For 17 crystals that contain germanium we have calculated the maximum zone-centre phonon frequency without LO shift and mean nearest-neighbour distance with rigid-ion Morse, and the runs were done in LAMMPS 22 Jul 2025. The results are tabulated below. No calculation was needed for the mean atomic mass, which is fixed by the formula.

| crystal | max. phonon at Γ, no LO shift (cm⁻¹) | mean atomic mass (u) | mean nearest-neighbour distance (Å) |
|---|---|---|---|
| Si2GeO6 (C2) | 1049 | 24.98 | 1.610 |
| ZrSi2GeO8 (C2) | 1051 | 29.00 | 1.644 |
| TiSiGeO6 (P2) | 1052 | 27.18 | 1.661 |
| ZrSi2GeO8 (I-4) | 1003 | 29.00 | 1.701 |
| ZnGe3O7 (C2) | 962 | 35.93 | 1.754 |
| ZrSi2GeO8 (P2/m) | 993 | 29.00 | 1.820 |
| Si2GeSnO8 (P2/m) | 969 | 31.29 | 1.827 |
| ZrSi2GeO8 (Imm2) | 1086 | 29.00 | 1.827 |
| SiGeO4 (I4_1md) | 1023 | 27.45 | 1.831 |
| ZrGeO4 (Pmma) | 1028 | 37.98 | 1.927 |
| ZrGeO4 (Pmmn) | 1031 | 37.98 | 1.951 |
| Li2CoGeO4 (P2/m) | 803 | 26.18 | 1.964 |
| Zr3GeO8 (Cm) | 980 | 39.52 | 1.984 |
| Zr3GeO8 (Amm2) | 900 | 39.52 | 2.043 |
| Sr2TiGeO6 (Fm-3m) | 879 | 39.17 | 2.082 |
| BaSrGe2O6 (P4/mmm) | 724 | 46.62 | 2.083 |
| ZrGeO4 (P4/mmm) | 958 | 37.98 | 2.126 |

Maximum zone-centre phonon frequency without LO shift and mean nearest-neighbour distance broadly run against each other here: a higher maximum zone-centre phonon frequency without LO shift usually comes with a smaller mean nearest-neighbour distance. Compare ZrGeO4 (Pmmn) and ZnGe3O7. Although ZrGeO4 (Pmmn) has the higher maximum zone-centre phonon frequency without LO shift (1031 cm⁻¹, with 962 cm⁻¹ for ZnGe3O7), its mean nearest-neighbour distance is larger, at 1.951 Å against 1.754 Å. ZrSi2GeO8 (Imm2) and ZrSi2GeO8 (I-4) are a further exception: ZrSi2GeO8 (Imm2) has the higher maximum zone-centre phonon frequency without LO shift (1086 cm⁻¹ against 1003 cm⁻¹), yet its mean nearest-neighbour distance is larger, at 1.827 Å against 1.701 Å.